**Calculated minimum direct gap and electron affinity for films with (110) faces**

Calculations with HSE06+D3(BJ) in VASP 6.6.1 were carried out for 11 films with (110) faces, and the resulting minimum direct gap and electron affinity are tabulated below. The calculations were based on structures previously relaxed with PBE.

```
crystal	crystal structure	film	minimum direct gap (eV)	electron affinity (eV)
KBH4(110)	F-43m	11.9 Å	6.4	1.0
CsCl(110)	rock salt	22.5 Å	5.3	1.1
CuCl(110)	zinc blende	9.6 Å	2.7	3.8
AlAs(110)	zinc blende	8.1 Å	2.4	4.0
SrTe(110)	rock salt	11.9 Å	2.2	2.4
Al5As3P2(110)	–	10 Å, P at the surface	2.0	4.4
Al5Sb2As3(110)	–	10 Å, Sb at the surface	1.7	4.3
LuN(110)	rock salt	10.1 Å	1.6	2.1
HgSe(110)	zinc blende	6.6 Å	1.4	4.5
InSb(110)	zinc blende	7.0 Å	1.3	4.1
InAs(110)	zinc blende	13.1 Å	1.1	4.2
```

Where the electron affinity is larger, the minimum direct gap is usually smaller. An exception is AlAs(110): its electron affinity is larger than that of LuN(110) (4.0 eV against 2.1 eV), yet its minimum direct gap is larger (2.4 eV against 1.6 eV). KBH4(110) has the largest minimum direct gap of the table, 6.4 eV, and InAs(110) the smallest, 1.1 eV.